**Results for crystals of three elements, maximum atomic spin moment and Fermi velocity**

For 8 crystals of three elements, the maximum atomic spin moment and Fermi velocity were computed with PBEsol in VASP. The table shows them. The structures used here were relaxed beforehand with PBE.

```
crystal  structure  max. spin moment of an atom (μB)  mean Fermi velocity (×10⁵ m/s)
V2SeS        P-6m2                               1.7                             2.0
Fe2NiPt       P2/m                               2.8                             3.1
Mn2HgPb     P4/mmm                               3.8                             3.2
Al2CoRh     P4/mmm                               0.3                             3.6
Mn2ZnAl     P4/mmm                               2.6                             3.6
RuBC         P-6m2                               0.7                             3.8
GaCo2Sn     P4/mmm                               0.7                             4.4
MnBC         P-6m2                               3.4                             4.7
```

Of the crystals in the table, MnBC has the highest Fermi velocity, 4.7 ×10⁵ m/s, and V2SeS the lowest Fermi velocity, 2.0 ×10⁵ m/s. The maximum atomic spin moment does not follow the Fermi velocity in any clear way in this set.